We begin with a table of 14 films with (11-20) faces that contain tellurium, giving the mean nearest-neighbour distance, minimum direct gap and electron affinity of each as calculated with PBEsol in the unnamed program.

```
crystal	crystal structure	film	mean nearest-neighbour distance (Å)	minimum direct gap (eV)	electron affinity (eV)
CdPbTe2(11-20)	R-3m	9.0 Å	2.857	1.02	4.23
Mg2Zn2TeSe3(11-20)	–	8 Å, Te at the surface	2.453	2.16	3.63
Pb3TeSeS(11-20)	P3m1	10.9 Å	2.809	0.83	4.01
Hg2TeSe(11-20)	P3m1	6.7 Å	2.648	1.05	4.28
Pb5TeSeS3(11-20)	R3m	4.3 Å	2.752	1.59	3.24
ZnTe(11-20)	P6_422	11.4 Å	2.603	0.43	4.31
CdTe(11-20)	wurtzite	6.9 Å	2.760	1.85	3.63
MgZn4Te5(11-20)	R3m	8.7 Å	2.603	1.94	3.38
Mg2Zn3TeSe4(11-20)	R3m	4.1 Å	2.434	2.46	3.36
CdHgTeSe(11-20)	R3m	4.5 Å	2.620	1.48	3.86
HgZnTe2(11-20)	R3m	11.1 Å	2.650	0.89	4.12
AlAuTe2(11-20)	P3m1	4.4 Å	2.591	2.06	3.66
ZnSnTeSe(11-20)	R3m	4.1 Å	2.549	1.76	3.53
Lu2Tl5Bi3Te10(11-20)	–	11 Å, Lu at the surface	3.045	0.74	4.04
```

The minimum direct gap is largest for Mg2Zn3TeSe4(11-20) (2.46 eV) and smallest for ZnTe(11-20) (0.43 eV). As a general tendency, where the minimum direct gap is larger, the electron affinity is smaller. This does not hold for every pair. Although the minimum direct gap of Mg2Zn2TeSe3(11-20) (2.16 eV) is larger than that of Pb5TeSeS3(11-20) (1.59 eV), the electron affinity of Mg2Zn2TeSe3(11-20) is larger: 3.63 eV against 3.24 eV. Taking the 3 crystals that contain magnesium on their own, we find a mean minimum direct gap of 2.19 eV. For the remainder the mean is 1.25 eV.